## Crystals of two elements compared by product of resistivity and mean free path, mean nearest-neighbour distance and Drude plasma energy

Using Quantum ESPRESSO, the product of resistivity and mean free path, mean nearest-neighbour distance and Drude plasma energy of 11 crystals of two elements were calculated with PBEsol. The results are set out in the table below.

<table>
<tr><th>crystal</th><th>resistivity × mean free path (×10⁻¹⁶ Ω m²)</th><th>mean nearest-neighbour distance (Å)</th><th>Drude plasma energy (eV)</th></tr>
<tr><td>ReB2 (P6_3/mmc)</td><td>10.8</td><td>1.9526</td><td>6.1</td></tr>
<tr><td>NbN (WC type)</td><td>56.6</td><td>2.2154</td><td>1.7</td></tr>
<tr><td>Cu2Pt (I4/mmm)</td><td>8.1</td><td>2.5062</td><td>7.1</td></tr>
<tr><td>AlIr (CsCl type)</td><td>22.5</td><td>2.5889</td><td>4.4</td></tr>
<tr><td>AgRu (R-3m)</td><td>5.4</td><td>2.7103</td><td>7.1</td></tr>
<tr><td>Ti2Pd (I4/mmm)</td><td>11.2</td><td>2.7114</td><td>4.5</td></tr>
<tr><td>ZrGa3 (I4/mmm)</td><td>15.2</td><td>2.7280</td><td>5.1</td></tr>
<tr><td>TaMo2 (CdI2 type)</td><td>7.4</td><td>2.7330</td><td>7.7</td></tr>
<tr><td>CdPd (WC type)</td><td>9.8</td><td>2.7880</td><td>6.7</td></tr>
<tr><td>AgPt (I4_1/amd)</td><td>13.7</td><td>2.7897</td><td>4.3</td></tr>
<tr><td>YZn (CsCl type)</td><td>10.0</td><td>3.0465</td><td>4.2</td></tr>
</table>

Of all the crystals listed, YZn has the largest mean nearest-neighbour distance (3.0465 Å) and ReB2 the smallest (1.9526 Å). Ordering the crystals by mean nearest-neighbour distance does not bring any evident order to their product of resistivity and mean free path.